This section collects density, volume per atom and minimum direct gap for 8 crystals that contain phosphorus. The values are results of rVV10 calculations carried out with VASP 6.6.1. The mean atomic mass requires no calculation of the crystal. It is obtained from the formula alone.

```
crystal          density (g/cm³)  volume per atom (Å³)  mean atomic mass (u)  minimum direct gap (eV)
InP (wurtzite)               4.5                26.740                 72.90                     0.26
GaInP2 (P-4m2)               4.3                23.823                 61.62                     0.52
GaP (wurtzite)               4.0                21.123                 50.35                     1.19
PS2 (C2/m)                   2.5                20.965                 31.70                     1.27
AlP (wurtzite)               2.3                21.015                 28.98                     2.34
BP (wurtzite)                2.9                11.872                 20.89                     2.84
BP (Fmm2)                    2.1                16.883                 20.89                     0.86
PH2SeC8F3 (P-1)              2.3                12.522                 17.67                     1.41
```

- The mean atomic mass and the density tend to rise together: a higher mean atomic mass usually comes with a higher density.
- Not every pair follows the rule. For AlP the mean atomic mass is 28.98 u and for BP (wurtzite) it is 20.89 u, yet the density of AlP (2.3 g/cm³) is lower than that of BP (wurtzite) (2.9 g/cm³).
- Although the atoms of AlP are heavier than those of BP (wurtzite), AlP is the less dense of the two. This follows from the volume per atom, which is 21.015 Å³ for AlP and 11.872 Å³ for BP (wurtzite). Since density is mean atomic mass over volume per atom, the larger volume outweighs the heavier atoms.
- The series BP (wurtzite) 2.9 g/cm³, AlP 2.3 g/cm³, GaP 4.0 g/cm³, InP 4.5 g/cm³ replaces one element by the next one down the same group, and the density does not change in a single direction.